For 7 films that contain oxygen, this entry gives electron affinity, ionisation energy and minimum direct gap as obtained from HSE06@PBE calculations in GPAW. Relaxed structures served as input, obtained beforehand with PBE.

| crystal | crystal structure | film | electron affinity (eV) | ionisation energy (eV) | minimum direct gap (eV) |
|---|---|---|---|---|---|
| MgBe3O4(010) | Cm | 5.7 Å | 1.69 | 7.430 | 5.748 |
| LiNbO3(10-11) | – | 9 Å, O at the surface | 2.99 | 8.516 | 5.601 |
| MoPbO4(001) | I4_1/a | 6.2 Å | 3.54 | 8.115 | 4.622 |
| Y2O3(0001) | R-3c | 5.1 Å | 1.09 | 4.563 | 3.847 |
| ZrSiO4(110) | F-43m | 11.7 Å | 3.94 | 6.833 | 2.901 |
| MgZnO2(010) | C2/m | 6.1 Å | 3.67 | 6.345 | 2.671 |
| Cs2O(11-20) | R-3m | 10.7 Å | 1.39 | 3.208 | 1.862 |

The minimum direct gap and the ionisation energy mostly rise together in this table. Compared with LiNbO3(10-11), MgBe3O4(010) has a larger minimum direct gap, 5.748 eV against 5.601 eV. Even so, its ionisation energy of 7.430 eV is lower than that of LiNbO3(10-11), 8.516 eV. MgBe3O4(010) shows the largest minimum direct gap in the table (5.748 eV), while Cs2O(11-20) shows the smallest (1.862 eV).